## Calculated mean nearest-neighbour distance, bulk modulus and Debye temperature of crystals that contain tin

In LAMMPS, with rigid-ion Morse, the mean nearest-neighbour distance, bulk modulus and Debye temperature were calculated for 20 crystals that contain tin, and the table reports the results.

```
crystal         structure  mean nearest-neighbour distance (Å)  bulk modulus (GPa)  elastic Debye temperature (K)
Zr4Ti3SnO16          Pmm2                               2.0210                 243                          680.9
Ti2GeSnO8              P3                               1.7648                  53                          296.9
SrAl2SnO6          P4/mmm                               2.0053                 196                          546.1
Ti2SiSnO8            Pmmm                               1.9020                 242                          720.6
SiGeSn2O8            Cmm2                               1.8971                 248                          711.3
BaSrZrSnO6           P4mm                               2.2252                 167                          541.0
Si3Sn2O10            Imm2                               1.6677                  50                          325.5
Ba3ZrSn2O9          P-3m1                               2.2370                 161                          506.9
TiSiSnO6               P1                               1.6905                  59                          414.6
Ba3ZrSn2O9         P4/mmm                               2.2382                 163                          512.9
Mg4SiSnO8           F-43m                               1.8504                 149                          566.6
Mg2SnO4            spinel                               1.9764                 148                          476.2
Ba4TiSnO8            C2/m                               2.2073                 101                          360.7
Mg2SnO4              Pbam                               2.0197                 144                          581.2
MnZnSn2O6              R3                               2.0279                 139                          452.9
Ba3Ti2SnO9         P4/mmm                               2.1680                 159                          525.1
MgZn3Si2Sn2O12         R3                               1.8930                 157                          527.5
SiGe2SnO8            P2/m                               1.8573                 271                          736.4
Sr3Zr2SnO9         P4/mmm                               2.2254                 173                          577.0
Sr3TiSnO7            I4mm                               2.1343                 129                          488.2
```

The Debye temperature ranges from 296.9 K for Ti2GeSnO8 to 736.4 K for SiGe2SnO8. Crystals with a higher Debye temperature mostly have a higher bulk modulus as well. An exception is Mg2SnO4 (Pbam) against Ba3ZrSn2O9 (P4/mmm): Mg2SnO4 (Pbam) has the higher Debye temperature of the two (581.2 K against 512.9 K), yet its bulk modulus of 144 GPa is lower than that of Ba3ZrSn2O9 (P4/mmm) (163 GPa). Another exception is Mg4SiSnO8 compared with Ba3ZrSn2O9 (P-3m1). Although the Debye temperature of Mg4SiSnO8 is higher (566.6 K versus 506.9 K), its bulk modulus (149 GPa) is lower than that of Ba3ZrSn2O9 (P-3m1) (161 GPa).